### Calculated band gap and formation energy of crystals of space group C2/c that contain oxygen

We calculate the band gap and formation energy of 18 crystals of space group C2/c that contain oxygen with PBEsol, using VASP, and collect the results in the table below. The column with the mean atomic mass follows from the formula and does not depend on the calculations.

| crystal | band gap (eV) | formation energy (eV/atom) | mean atomic mass (u) |
|---|---|---|---|
| NaScSi2O6 | 5.09 | −2.9994 | 22.01 |
| ZrHf3O8 | 4.34 | −3.6171 | 62.89 |
| Sc2GeO5 | 4.22 | −2.9750 | 30.32 |
| ScTaO4 | 3.67 | −3.2406 | 48.32 |
| TaAsO5 | 3.46 | −2.0830 | 47.98 |
| NaTaGeO5 | 3.40 | −2.3735 | 44.57 |
| La2SeO6 | 3.26 | −2.4605 | 50.31 |
| MgSi2SnO6 | 3.14 | −2.5599 | 29.52 |
| Na2SnO3 | 2.67 | −1.8132 | 35.45 |
| AlCuSi2O6 | 2.62 | −2.5051 | 24.27 |
| Hf2N2O | 2.00 | −2.3255 | 80.20 |
| Ce3ZrO8 | 1.90 | −3.5233 | 53.30 |
| AlAgW2O8 | 1.75 | −2.1183 | 52.54 |
| Na2GeO2 | 1.55 | −1.3225 | 30.12 |
| GaCuW2O8 | 0.80 | −1.9127 | 52.41 |
| LiZn2O3 | 0.00 | −1.3937 | 30.95 |
| BaCaPdO3 | 0.00 | −2.0844 | 55.30 |
| AlHgW2O8 | 0.00 | −2.0344 | 60.27 |

The 3 crystals that contain scandium have a mean band gap of 4.33 eV. The others average 2.06 eV. As the band gap rises, the formation energy tends to fall. Compare TaAsO5 and Ce3ZrO8: the band gap is 3.46 eV for TaAsO5 and 1.90 eV for Ce3ZrO8, while the formation energy is −2.0830 eV/atom and −3.5233 eV/atom. So TaAsO5 has the larger band gap but a higher formation energy. You find a further exception in Na2SnO3 and AlAgW2O8. Although Na2SnO3 has the larger band gap, 2.67 eV compared with 1.75 eV for AlAgW2O8, its formation energy of −1.8132 eV/atom is higher than the −2.1183 eV/atom of AlAgW2O8.